Crystals of three elements: density, maximum zone-centre phonon frequency without LO shift and transverse speed of sound

The table lists density, maximum zone-centre phonon frequency without LO shift and transverse speed of sound for 14 crystals of three elements. All values were calculated at the PBEsol level with VASP.

```
crystal,structure,density (g/cm³),"max. phonon at Γ, no LO shift (cm⁻¹)",transverse speed of sound (km/s)
Li3NbO8,I-42m,3.20,913,3.04
NaNbO3,R3c,4.57,905,3.44
TeSeO6,R-3,5.91,741,4.38
B6Sb5P,P31m,5.86,697,4.06
Hf3Ti2C5,Immm,10.12,679,4.27
Sc4AlN5,I4/m,4.30,596,6.14
AlIn3P4,P-4m2,4.28,406,2.86
MgZn5S6,Pmm2,3.81,372,2.82
MgZn2Se3,I-4m2,4.59,320,2.22
Fe2CoNi,Pmmm,8.85,313,2.93
MgHgSe2,R3m,5.77,270,1.57
Cd2TeS,P3m1,5.45,258,1.60
Cs2ZrBr6,Fm-3m,4.41,225,1.18
CsKS,P4/nmm,3.25,187,1.54
```

The data show a general tendency for transverse speed of sound to increase as maximum zone-centre phonon frequency without LO shift increases. The tendency does not hold for Li3NbO8 compared with Sc4AlN5. Although Li3NbO8 has the higher maximum zone-centre phonon frequency without LO shift (913 cm⁻¹, against 596 cm⁻¹ for Sc4AlN5), its transverse speed of sound of 3.04 km/s is lower than the 6.14 km/s of Sc4AlN5.